Table of transverse speed of sound and estimated Vickers hardness for crystals of two elements

This table covers 7 crystals of two elements. Its columns give the transverse speed of sound and estimated Vickers hardness. The numbers come from GFN1-xTB calculations run in tblite 0.8.0. The column with the mean atomic mass needs no calculation. You can get it from the formula alone.

| crystal | structure | transverse speed of sound (km/s) | estimated Vickers hardness (GPa) | mean atomic mass (u) |
|---|---|---|---|---|
| BP | wurtzite | 6.880 | 21 | 20.89 |
| Si5Sn | P2/m | 3.527 | 6 | 43.19 |
| Si5Ge3 | P-43m | 3.559 | 6 | 44.79 |
| SiGe | P3m1 | 3.261 | 6 | 50.36 |
| AlAs | wurtzite | 2.651 | 4 | 50.95 |
| Si7Sn3 | R3m | 2.938 | 5 | 55.27 |
| GeSn | Pmma | 1.931 | 3 | 95.67 |

The estimated Vickers hardness and the transverse speed of sound tend to move together. Where the estimated Vickers hardness is higher, the transverse speed of sound is usually higher too. A few crystals may not follow this. The transverse speed of sound is highest for BP. Its value is 6.880 km/s. The transverse speed of sound is lowest for GeSn. Its value is 1.931 km/s.